## The lattice parameter a and density of crystals of space group P6_3/mcm that contain tin

VASP was used with r2SCAN to calculate the lattice parameter a and density of 11 crystals of space group P6_3/mcm that contain tin. The table gives the results. The column of mean atomic mass is not output of the calculations. It is taken from the formula.

```
crystal   mean atomic mass (u)   a (Å)  density (g/cm³)
Sc5Sn3                   72.61  8.4324             5.14
Zr5AlSn3                 93.25  8.7090             7.19
Zr5SiSn3                 93.37  8.6767             7.28
Zr5CuSn3                 97.31  8.6470             7.64
Zr5GaSn3                 98.00  8.6945             7.59
Zr5AgSn3                102.24  8.7324             7.80
Zr5Sn4                  103.44  8.8287             7.69
Zr5AuSn3                112.14  8.7464             8.52
La5Sn3Cl                120.68  9.6575             6.42
La5Sn3I                 130.84  9.7892             6.59
La5Sn3                  131.33  9.5158             6.28
```

Crystals with a higher mean atomic mass mostly have a larger lattice parameter a as well. Zr5CuSn3 is an exception. Its mean atomic mass is higher than that of Zr5AlSn3, 97.31 u against 93.25 u. Yet its lattice parameter a is smaller, 8.6470 Å against 8.7090 Å. For La5Sn3I, the lattice parameter a is 9.7892 Å. No other crystal here reaches that. At the other end stands Sc5Sn3, with 8.4324 Å.